### Maximum shift of a host atom and defect formation energy across a set of point defects in crystals that contain cadmium

Each row of the table is one of 16 point defects in crystals that contain cadmium, and the columns give the maximum shift of a host atom and defect formation energy. These values were obtained by calculation with PBEsol in VASP.

\begin{tabular}{lrrrr}
\hline
crystal & crystal structure & defect & max. shift of a host atom (Å) & defect formation energy (eV) \\
\hline
CdZnS2 & R3m & S vacancy (next to 1 Cd and 3 Zn), cell of 27 atoms & 1.06 & 3.3 \\
CdS & rock salt & S interstitial, cell of 33 atoms & 0.97 & 1.4 \\
Zn3Cd3Te5Se & P3m1 & Cd-on-Te antisite (site 5 of 5), cell of 36 atoms & 0.87 & 2.5 \\
ZnCdW2O8 & P2 & O vacancy (site 2 of 4), cell of 23 atoms & 0.77 & 4.9 \\
ZnCdHgS3 & P3m1 & Cu interstitial, cell of 25 atoms & 0.61 & 1.5 \\
Mg2Zn2CdO5 & R3m & Zn vacancy (site 1 of 2), cell of 29 atoms & 0.38 & 5.8 \\
Cd2TeS & R3m & Te-on-S antisite (site 1 of 2), cell of 32 atoms & 0.33 & 0.4 \\
CdHgS2 & Cm & Hg interstitial, −2.4\% biaxial strain in the (10-10) plane, cell of 33 atoms & 0.27 & 1.8 \\
ZnCdSe2 & P-4m2 & Cd vacancy, cell of 31 atoms & 0.26 & 3.1 \\
CdO & Imm2 & Cd vacancy, −1\% biaxial strain in the (110) plane, cell of 31 atoms & 0.22 & 3.1 \\
Cd6TeSe3S2 & Pm & Cd interstitial, cell of 25 atoms & 0.21 & 2.3 \\
CdSe & zinc blende & Cd-on-Se antisite, cell of 32 atoms & 0.17 & 2.5 \\
MgZn2CdS4 & Amm2 & Cd vacancy, cell of 31 atoms & 0.17 & 3.9 \\
ZnCdHgTe3 & P3m1 & Hg-on-Zn antisite, cell of 24 atoms & 0.15 & 0.4 \\
Zn3CdHgS5 & R3m & Zn vacancy (site 2 of 3), cell of 29 atoms & 0.12 & 3.8 \\
ZnCd5Se4S2 & P3m1 & Zn interstitial, cell of 37 atoms & 0.10 & 1.7 \\
\hline
\end{tabular}

If we take only the crystals that contain oxygen, there are 3 of them, and their mean defect formation energy is 4.6 eV. The remaining ones come to 2.2 eV. Knowing the defect formation energy of a crystal in this table tells you little about its maximum shift of a host atom.

These are neutral defects. Their energies are for exchanging atoms with the pure elements.